**Calculated energy above the bulk and minimum direct gap for sheets that contain oxygen**

Calculated with rVV10 in the unnamed plane-wave code, the energy above the bulk and minimum direct gap of 14 sheets that contain oxygen are collected in the table below.

| crystal | form | energy above the bulk (J/m²) | minimum direct gap (eV) |
|---|---|---|---|
| SnO | 3 layers | 0.404 | 2.306 |
| AuHO2 | 5 layers | 0.470 | 1.333 |
| WMoO6 | single layer | 0.446 | 2.195 |
| SnPb5O6 | single layer | 0.467 | 2.228 |
| AgNO2 | 3 layers | 0.587 | 1.287 |
| BiBrO | 2 layers | 0.381 | 2.393 |
| Pt4SeS3O4 | single layer | 0.842 | 1.125 |
| SnPb3O4 | single layer | 0.479 | 2.321 |
| V2MoO8 | single layer | 0.463 | 1.694 |
| MgH2O2 | 4 layers | 0.568 | 3.411 |
| CrW2MoO12 | single layer | 0.437 | 1.103 |
| Sn2O3 | 2 layers | 0.497 | 1.942 |
| MoO3 | 2 layers | 0.437 | 2.638 |
| PbSeO3 | 2 layers | 0.964 | 3.093 |

- With 3.411 eV, MgH2O2 has the largest minimum direct gap listed, while CrW2MoO12 has the smallest at 1.103 eV.
- No clear relation between minimum direct gap and energy above the bulk can be seen in this table.
- Close in minimum direct gap (1.125 eV and 1.103 eV), Pt4SeS3O4 and CrW2MoO12 are clearly apart in energy above the bulk (0.842 J/m² and 0.437 J/m²).